This brief records the Debye temperature, elastic constant C13 and elastic constant C44 calculated for 8 crystals of space group P3m1. All values came from PET-MAD-S 1.6 calculations run in UPET.

```
crystal     elastic Debye temperature (K)  C13 (GPa)  C44 (GPa)
InAuSe2                            135.55      14.82          5
Zn6Se5S                            284.62      35.69         25
La2Au2GeSn                         204.47      48.16         35
Ga3P2N                             456.09      49.73         54
Si4SnC5                            866.39      59.19        122
Zr2TaSiC4                          468.04     117.05         57
TiMo3CN3                           676.02     155.85        175
TaNbC2                             509.87     181.30        188
```

Where the elastic constant C44 was higher, the Debye temperature was usually higher too. An exception appeared between TaNbC2 and Si4SnC5. The elastic constant C44 was 188 GPa for TaNbC2 and 122 GPa for Si4SnC5, but the Debye temperature was 509.87 K and 866.39 K, so the Debye temperature of TaNbC2 was lower.